## The defect formation energy, outward shift of the neighbours and density of states near the Fermi level of point defects in crystals that contain rhodium

The table below lists the defect formation energy, outward shift of the neighbours and density of states near the Fermi level of 18 point defects in crystals that contain rhodium, all calculated with r2SCAN in VASP.

| crystal | crystal structure | defect | defect formation energy (eV) | mean outward shift of neighbours (Å) | DOS within 0.4 eV of the Fermi level (states/eV per atom) |
|---|---|---|---|---|---|
| Rh | fcc | Rh vacancy, cell of 26 atoms | 2.15 | −0.033 | 1.422 |
| AlAgRhRu | F-43m | Al-on-Ru antisite, cell of 32 atoms | −1.55 | 0.029 | 0.885 |
| AlRh3 | P6_3/mmc | Al-on-Rh antisite, cell of 24 atoms | 0.73 | −0.010 | 0.835 |
| TiRh3 | Cu3Au type | Rh-on-Ti antisite, cell of 32 atoms | 3.68 | −0.019 | 0.830 |
| Rh2Bi | antifluorite | Bi vacancy, cell of 23 atoms | 3.23 | −0.483 | 0.718 |
| RhO2 | P4_2/mnm | Rh vacancy, cell of 23 atoms | 3.10 | 0.079 | 0.662 |
| Ti2Ga2PtRh | P-6m2 | Ti vacancy, cell of 35 atoms | 2.32 | −0.039 | 0.626 |
| Rh3Pb2Se2 | R-3m | Se vacancy, cell of 27 atoms | 2.63 | −0.061 | 0.509 |
| RhTe2 | Pa-3 | Rh vacancy, cell of 23 atoms | −0.37 | 0.005 | 0.506 |
| Al3NiRh2 | P-3m1 | Al vacancy (8-fold site), cell of 35 atoms | 2.32 | −0.002 | 0.479 |
| LaRh3B2 | P6/mmm | La vacancy, cell of 35 atoms | 2.63 | −0.038 | 0.389 |
| LiAl2Rh | Heusler | Al vacancy, cell of 31 atoms | 2.15 | −0.090 | 0.356 |
| LaRhSi3 | I4mm | La vacancy, cell of 24 atoms | 4.67 | −0.066 | 0.329 |
| Al4NiRhRu2 | Pmm2 | Ni-on-Al antisite (next to 6 Al, 2 Rh and 6 Ru), cell of 32 atoms | 2.35 | −0.015 | 0.329 |
| Al2Rh | P4/mmm | Al vacancy, cell of 23 atoms | 1.72 | −0.038 | 0.321 |
| RhB | NiAs type | Rh-on-B antisite, cell of 32 atoms | 5.14 | 0.184 | 0.309 |
| Al2RhIr | P4/mmm | Al-on-Rh antisite, cell of 32 atoms | 2.80 | 0.055 | 0.298 |
| Al2CoRh | P4/mmm | Al-on-Rh antisite, cell of 32 atoms | 2.38 | 0.016 | 0.285 |

The largest outward shift of the neighbours in the table belongs to the Rh-on-B antisite in RhB, at 0.184 Å, and the smallest to the Bi vacancy in Rh2Bi, at −0.483 Å. In this table there is no clear relation between the outward shift of the neighbours and the density of states near the Fermi level. The defects are neutral, and their energies refer to atoms exchanged with the pure elements.